# Maximum gap near the Fermi level and change in volume per atom across antimony-doped crystals that contain oxygen

Here you will find 10 antimony-doped crystals that contain oxygen, each with its maximum gap near the Fermi level and change in volume per atom as calculated in the unnamed code at the PBEsol level.

```
crystal    crystal structure                      defect  max. gap near the Fermi level (eV)  change in volume (%)
TaBiO4                   P-1  Sb-doped, cell of 24 atoms                               2.759                 0.118
ZrO2                  Pca2_1  Sb-doped, cell of 48 atoms                               1.798                 0.659
LaAsO4                I4_1/a  Sb-doped, cell of 60 atoms                               3.569                 0.901
SrTiO3                I4/mcm  Sb-doped, cell of 40 atoms                               2.213                 1.249
Hf2SiSnO8              I-4m2  Sb-doped, cell of 48 atoms                               2.340                 2.286
In2SiGeO7                 Cm  Sb-doped, cell of 44 atoms                               2.069                 2.384
LuScSi2O7                 C2  Sb-doped, cell of 44 atoms                               2.012                 2.743
ZnAlGaO4                Imma  Sb-doped, cell of 28 atoms                               1.422                 5.395
Mg2ZnO3                P-3m1  Sb-doped, cell of 36 atoms                               1.451                 5.574
MgZnO2                  C2/m  Sb-doped, cell of 24 atoms                               1.060                 7.810
```

Sb-doped MgZnO2 has the largest change in volume per atom in the table, at 7.810 %, and Sb-doped TaBiO4 the smallest, at 0.118 %. Crystals with a larger change in volume per atom mostly have a smaller maximum gap near the Fermi level. Sb-doped Hf2SiSnO8 does not fit this tendency. Its change in volume per atom is larger than that of Sb-doped ZrO2 (2.286 % against 0.659 %), yet its maximum gap near the Fermi level is larger (2.340 eV against 1.798 eV). On average, the change in volume per atom comes to 6.260 % for the 3 crystals that contain zinc and to 1.477 % for the remaining ones.